The effective hole mass and effective electron mass of 12 crystals that contain antimony have been calculated with mBJ, using VASP 6.6.1. The results are collected in the following table. Prior to these calculations, all structures were relaxed with PBE. Unlike the other columns, the mean atomic mass follows directly from the formula.

| crystal | structure | hole mass (mₑ) | mean atomic mass (u) | electron mass (mₑ) |
|---|---|---|---|---|
| TaSbO5 | Cmmm | 2.801 | 55 | 0.29 |
| K6BiSbS8 | Cm | 2.522 | 51 | 2.01 |
| K2LiSb | Cmcm | 2.276 | 52 | 0.27 |
| SiSb2O5 | Cmc2_1 | 2.165 | 44 | 0.47 |
| PbBiSbO6 | P312 | 0.758 | 70 | 0.56 |
| Sr4Sb2O | I4/mmm | 0.369 | 87 | 0.29 |
| Al6SbAs4P | R3 | 0.360 | 51 | 0.20 |
| AlGa2SbP2 | P3m1 | 0.273 | 58 | 0.14 |
| Al2SbAs | R3m | 0.255 | 63 | 0.15 |
| In4SbAsP2 | P-42m | 0.112 | 90 | 0.05 |
| In2SbP | Cm | 0.089 | 96 | 0.04 |
| AlGaIn3Sb5 | P1 | 0.080 | 105 | 0.03 |

- For TaSbO5 an effective hole mass of 2.801 mₑ was obtained, the largest in the set, and for AlGaIn3Sb5 one of 0.080 mₑ, the smallest.
- Where the effective electron mass is larger, the effective hole mass is mostly larger too.
- Against the trend, a larger effective electron mass is found for PbBiSbO6 than for TaSbO5 (0.56 mₑ and 0.29 mₑ), whereas the effective hole mass of PbBiSbO6 is smaller: 0.758 mₑ, compared with 2.801 mₑ.